A table of formation energy and Debye temperature for crystals of three elements

Using VASP with LDA, we obtained the formation energy and Debye temperature of 10 crystals of three elements, listed below.

| crystal | formation energy (eV/atom) | elastic Debye temperature (K) |
|---|---|---|
| AgAuS (Cmcm) | 0.0367 | 150.5 |
| CoAgSb2 (P-3m1) | −0.0930 | 263.2 |
| Al2SbAs (P-4m2) | −0.2669 | 326.9 |
| ScInN2 (Pmmn) | −1.1374 | 619.4 |
| Ti3NiSi8 (Pm-3m) | −0.1906 | 386.6 |
| Mg8SiGe3 (Pm-3m) | −0.2787 | 467.8 |
| ZrGeO4 (I-4m2) | −2.8353 | 480.1 |
| Cd6SeS5 (P3m1) | −0.6479 | 216.8 |
| IrSbS (Pmn2_1) | −0.5648 | 357.7 |
| HfSiO4 (I-4m2) | −3.3705 | 495.8 |

The Debye temperature is highest for ScInN2 (619.4 K) and lowest for AgAuS (150.5 K). Crystals with a higher Debye temperature tend to have a lower formation energy. For Ti3NiSi8 and Cd6SeS5 the pattern is reversed: Ti3NiSi8 leads in Debye temperature (386.6 K against 216.8 K), yet its formation energy is higher (−0.1906 eV/atom against −0.6479 eV/atom). The mean Debye temperature comes to 241.7 K across the 3 crystals that contain sulfur, and to 434.3 K across the others.